I calculated the formation energy, volume per atom and band gap of 13 crystals of space group Cm with PBE in Quantum ESPRESSO 7.5, and the table below lists the results.

| crystal | formation energy (eV/atom) | volume per atom (Å³) | band gap (eV) |
|---|---|---|---|
| InB5P6 | −0.09 | 13.815 | 0.00 |
| In5Sb2As2P | −0.17 | 31.452 | 0.00 |
| W3Si5Ge | −0.25 | 13.938 | 0.00 |
| GaIn2As3 | −0.26 | 27.645 | 0.00 |
| ZnCdHgTe3 | −0.34 | 34.085 | 0.17 |
| Al2Ga2InAs2P3 | −0.42 | 22.925 | 1.23 |
| Al2GaInP4 | −0.47 | 22.125 | 1.56 |
| Cd4B3SbO10 | −1.65 | 12.809 | 1.76 |
| Na3LiC2O6 | −1.73 | 12.151 | 3.82 |
| Mg3ZnO4 | −2.33 | 12.223 | 2.54 |
| La4S5O | −2.37 | 25.835 | 2.13 |
| Mg2TiSiO6 | −2.71 | 10.116 | 2.11 |
| Y2SiGeO7 | −2.89 | 13.902 | 4.44 |

- The formation energy runs from −2.89 eV/atom for Y2SiGeO7 up to −0.09 eV/atom for InB5P6.
- The band gap and the formation energy tend to move in opposite directions in this table, although a few rows break the pattern.
- I note Na3LiC2O6 as an exception. Against Mg2TiSiO6, it has the larger band gap (3.82 eV against 2.11 eV), while its formation energy is higher (−1.73 eV/atom against −2.71 eV/atom).
- I split the table: the 6 crystals that contain oxygen average −2.28 eV/atom in formation energy, the remaining ones −0.29 eV/atom.